Maximum atomic spin moment and gap between filled and empty levels of point defects in crystals that contain oxygen

Below, the maximum atomic spin moment and gap between filled and empty levels of 12 point defects in crystals that contain oxygen are shown. These values were obtained from LDA calculations in CP2K. Relaxation of the structures was done beforehand, with r2SCAN.

\begin{tabular}{lrrrr}
\hline
crystal & crystal structure & defect & max. spin moment of an atom (μB) & gap between filled and empty levels (eV) \\
\hline
ScVO4 & I4\_1/a & Mn-doped, cell of 24 atoms & 1.704 & 0.91 \\
AlBO3 & R-3c & 4.17\% P & 0.808 & 0.65 \\
MgZrTiO5 & Amm2 & 5\% N & 0.787 & 0.47 \\
Mg6NiO8 & Fm-3m & Mg interstitial, cell of 31 atoms & 0.778 & 0.10 \\
Rb2MoO4 & C2/m & Cl-doped, cell of 28 atoms & 0.751 & 0.53 \\
NaO & P-62m & P-doped, cell of 36 atoms & 0.704 & 0.00 \\
ScAl2GaO6 & Imm2 & P-doped, cell of 40 atoms & 0.621 & 0.30 \\
GaBO3 & R-3c & Ga vacancy, cell of 39 atoms & 0.337 & 0.00 \\
TiAl2O5 & Cmcm & Zn-doped, cell of 48 atoms & 0.261 & 0.15 \\
InGaZnO4 & R3m & Hg-doped, cell of 28 atoms & 0.158 & 0.00 \\
InCuO2 & R-3m & Zn-doped, cell of 28 atoms & 0.122 & 0.00 \\
Ag3SeNO3 & R3c & Ge-doped, cell of 32 atoms & 0.000 & 0.00 \\
\hline
\end{tabular}

The maximum atomic spin moment ranges from 0.000 μB for Ge-doped Ag3SeNO3 to 1.704 μB for Mn-doped ScVO4. When the crystals are compared, a larger gap between filled and empty levels is usually matched by a larger maximum atomic spin moment. Against this tendency, the maximum atomic spin moment of Zn-doped TiAl2O5 (0.261 μB) is smaller than that of P-doped NaO (0.704 μB), although Zn-doped TiAl2O5 has a larger gap between filled and empty levels (0.15 eV against 0.00 eV). The tendency is likewise broken by P-doped ScAl2GaO6 and the Mg interstitial in Mg6NiO8. For P-doped ScAl2GaO6, a gap between filled and empty levels of 0.30 eV is obtained. For the Mg interstitial in Mg6NiO8, 0.10 eV is obtained. So P-doped ScAl2GaO6 has the larger gap between filled and empty levels. Its maximum atomic spin moment of 0.621 μB is still smaller than that of the Mg interstitial in Mg6NiO8 (0.778 μB).